**Calculated lattice parameter a and density of crystals of space group I-42d that contain arsenic**

The table holds calculated lattice parameter a and density of 13 crystals of space group I-42d that contain arsenic. Method: HSE06. Program: the unnamed code. No calculation is needed for the mean atomic mass. The formula gives it.

| crystal | mean atomic mass (u) | a (Å) | density (g/cm³) |
|---|---|---|---|
| MgSiAs2 | 50.6 | 5.9204 | 3.585 |
| CaSiAs2 | 54.5 | 6.8187 | 3.739 |
| MgGeAs2 | 61.7 | 5.9668 | 4.144 |
| GaAlAs2 | 61.6 | 5.6824 | 4.460 |
| CdSiAs2 | 72.6 | 5.9181 | 5.024 |
| SiSnAs2 | 74.2 | 6.8318 | 5.133 |
| ZnGeAs2 | 72.0 | 5.7003 | 5.246 |
| ZnSnAs2 | 83.5 | 5.8850 | 5.433 |
| CdGeAs2 | 83.7 | 5.9838 | 5.488 |
| GeSnAs2 | 85.3 | 6.8824 | 5.612 |
| SiPbAs2 | 96.3 | 6.9369 | 6.399 |
| GePbAs2 | 107.4 | 7.0023 | 6.745 |
| AgAsN2 | 52.7 | 5.0582 | 6.864 |

Crystals with a higher mean atomic mass mostly have a larger lattice parameter a as well. ZnSnAs2 and CaSiAs2 break the trend. The mean atomic mass is higher for ZnSnAs2 (83.5 u) than for CaSiAs2 (54.5 u). The lattice parameter a is smaller for ZnSnAs2 (5.8850 Å) than for CaSiAs2 (6.8187 Å). The lattice parameter a is largest for GePbAs2 (7.0023 Å) and smallest for AgAsN2 (5.0582 Å).